Using AM05 within SIESTA 5.4.2, we calculated the net spin moment per atom, mean nearest-neighbour distance, density and density of states near the Fermi level of 6 crystals that contain tin. The results are collected in the table.

| crystal | structure | net moment per atom (μB) | mean nearest-neighbour distance (Å) | density (g/cm³) | DOS within 0.2 eV of the Fermi level (states/eV per atom) |
|---|---|---|---|---|---|
| TaRuSn2O6 | Pmm2 | 0.07 | 2.036 | 8.0 | 0.32 |
| VSnO4 | Cmmm | 0.17 | 1.948 | 5.8 | 0.39 |
| VSnS4 | Cmmm | 0.17 | 2.387 | 4.0 | 0.46 |
| MnNi2Sn | Heusler | 1.00 | 2.590 | 9.0 | 0.65 |
| FeRu2Sn | Heusler | 1.02 | 2.668 | 10.7 | 0.69 |
| VGeSn | Fdd2 | 0.20 | 2.677 | 7.9 | 0.70 |

In general, the density of states near the Fermi level is higher where the net spin moment per atom is larger, although the relation is not strict. One departure from the trend concerns MnNi2Sn and VGeSn: the net spin moment per atom of MnNi2Sn is larger (1.00 μB versus 0.20 μB), yet its density of states near the Fermi level (0.65 states/eV per atom) is lower than that of VGeSn (0.70 states/eV per atom). The largest net spin moment per atom in the table, 1.02 μB, belongs to FeRu2Sn, and the smallest, 0.07 μB, to TaRuSn2O6.